Listed here are 7 crystals that contain sulfur together with their effective hole mass, effective electron mass and band gap. All values were obtained from HSE06 calculations carried out in VASP.

```
crystal             hole mass (mₑ)  electron mass (mₑ)  band gap (eV)
SnSeS (I2_12_12_1)           0.666               0.337           2.71
SnS2 (I-42d)                 0.764               0.395           3.14
MgPb2SeS2 (P-3m1)            0.247               0.272           0.83
Au2HgSiTe3S (Cm)             0.213               0.153           0.84
Ca6SeS5 (P-62m)              0.485               0.477           3.59
MgZnGaAgS4 (I-4)             0.748               0.218           3.05
Li2InBS4 (I-4)               0.696               0.420           4.18
```

As a rule, though with some exceptions, the band gap is larger for crystals whose effective electron mass is larger. Compared with MgZnGaAgS4, SnSeS has a larger effective electron mass (0.337 mₑ versus 0.218 mₑ) but a smaller band gap (2.71 eV versus 3.05 eV), contrary to the general pattern. Among these crystals, Li2InBS4 shows the largest band gap (4.18 eV), while MgPb2SeS2 shows the smallest (0.83 eV).